### Computed transverse speed of sound, shear modulus and band gap for crystals that contain oxygen

For 7 crystals that contain oxygen, the transverse speed of sound, shear modulus and band gap given below were obtained from PBEsol calculations carried out in VASP.

```
crystal    structure  transverse speed of sound (km/s)  shear modulus (GPa)  band gap (eV)
CdSiO3          R-3c                              4.26                  123          2.567
Mg2NiO3         Immm                              4.91                  114          1.341
BNO4             I-4                              5.65                   97          6.390
Li2AlGaO4       C2/m                              4.65                   93          4.741
YAgSO           Pmm2                              2.56                   37          0.591
AlIn3O4         Amm2                              2.17                   25          1.224
Rb2NiO2       I4/mmm                              1.81                   13          0.888
```

No crystal in the table exceeds the band gap of BNO4 (6.390 eV), and none falls below that of YAgSO (0.591 eV). Transverse speed of sound and band gap are positively correlated in this set: crystals whose transverse speed of sound is higher mostly have a larger band gap. Mg2NiO3 and CdSiO3 run counter to this tendency. With 4.91 km/s, Mg2NiO3 has a higher transverse speed of sound than CdSiO3 with 4.26 km/s, but a smaller band gap: 1.341 eV compared with 2.567 eV.